Below are the mean nearest-neighbour distance, band gap and formation energy for 10 crystals that contain scandium, calculated with PBE as implemented in VASP 6.6.1.

<table>
<tr><th>crystal</th><th>structure</th><th>mean nearest-neighbour distance (Å)</th><th>band gap (eV)</th><th>formation energy (eV/atom)</th></tr>
<tr><td>CaSc2HfO6</td><td>R3</td><td>2.088</td><td>4.451</td><td>-3.4436</td></tr>
<tr><td>Sc3TaO7</td><td>Cmmm</td><td>2.036</td><td>2.688</td><td>-3.1677</td></tr>
<tr><td>Sc3InO6</td><td>Cm</td><td>2.060</td><td>3.387</td><td>-2.9358</td></tr>
<tr><td>KScNb2O6</td><td>P4/mmm</td><td>2.147</td><td>0.000</td><td>-2.4887</td></tr>
<tr><td>Sc5VN6</td><td>P-3m1</td><td>2.210</td><td>0.000</td><td>-1.7550</td></tr>
<tr><td>ScRuBi2O6</td><td>R3</td><td>2.130</td><td>0.000</td><td>-1.6186</td></tr>
<tr><td>Sc2ZrRu3P3</td><td>Amm2</td><td>2.537</td><td>0.000</td><td>-1.1635</td></tr>
<tr><td>Sc2BiSbTe4Se2</td><td>Pm</td><td>2.833</td><td>0.405</td><td>-0.7443</td></tr>
<tr><td>ScCu2</td><td>I4_1/amd</td><td>2.701</td><td>0.000</td><td>-0.1351</td></tr>
<tr><td>Li2ScTaCo4</td><td>R-3m</td><td>2.498</td><td>0.000</td><td>-0.0076</td></tr>
</table>

On the whole, a higher formation energy goes along with a larger mean nearest-neighbour distance in this set. One pair that goes against the trend is Li2ScTaCo4 and Sc2BiSbTe4Se2. The formation energy is -0.0076 eV/atom for Li2ScTaCo4 and -0.7443 eV/atom for Sc2BiSbTe4Se2, while the mean nearest-neighbour distance is 2.498 Å and 2.833 Å, so the mean nearest-neighbour distance of Li2ScTaCo4 is smaller despite its higher formation energy.

As with any calculation of this kind, it remains open whether all of these crystals can be made, and some of them exist only on paper.